### Data set on gold vacancies, with outward shift of the neighbours, maximum shift of a host atom and defect formation energy

PET-OMat-S calculations in UPET 0.3.1 gave the outward shift of the neighbours, maximum shift of a host atom and defect formation energy listed here for 11 gold vacancies.

| crystal | crystal structure | defect | mean outward shift of neighbours (Å) | max. shift of a host atom (Å) | defect formation energy (eV) |
|---|---|---|---|---|---|
| AlAuO2 | R-3m | Au vacancy, cell of 27 atoms | 0.078 | 0.08 | -0.12 |
| Nb3Au | Pm-3n | Au vacancy, cell of 31 atoms | -0.037 | 0.04 | 3.43 |
| Au | fcc | Au vacancy, cell of 26 atoms | -0.054 | 0.05 | 0.24 |
| Au5Sn | R32 | Au vacancy (next to 9 Au and 3 Sn), cell of 23 atoms | -0.062 | 0.10 | 0.17 |
| CuAu | P4/mmm | Au vacancy, cell of 31 atoms | -0.062 | 0.07 | 1.12 |
| Cu2AuSn3 | P6_3/mmc | Au vacancy, cell of 35 atoms | -0.071 | 0.07 | 1.15 |
| CoAu5Sn6 | P-3m1 | Au vacancy (site 3 of 3), cell of 35 atoms | -0.091 | 0.12 | 1.10 |
| Li2AuGe | F-43m | Au vacancy, cell of 31 atoms | -0.091 | 0.19 | 1.63 |
| Au2Pb | cubic Laves | Au vacancy, cell of 23 atoms | -0.100 | 0.11 | 0.42 |
| AuSn | Cmcm | Au vacancy, −1.5% biaxial strain in the (11-20) plane, cell of 31 atoms | -0.133 | 0.22 | 0.18 |
| ThAl2Au2 | P4/nmm | Au vacancy (4-fold site), cell of 29 atoms | -0.247 | 0.25 | 1.93 |

Of the crystals listed, the Au vacancy in ThAl2Au2 had the largest maximum shift of a host atom, 0.25 Å, and the Au vacancy in Nb3Au the smallest maximum shift of a host atom, 0.04 Å. In most pairs of crystals, the one with the larger maximum shift of a host atom had the smaller outward shift of the neighbours. The Au vacancy in AlAuO2 and the Au vacancy in Au did not fit the tendency. The Au vacancy in AlAuO2 had the larger maximum shift of a host atom, 0.08 Å against 0.05 Å, and still the larger outward shift of the neighbours, 0.078 Å against -0.054 Å. The defects are neutral, and their energies are for atoms exchanged with the pure elements.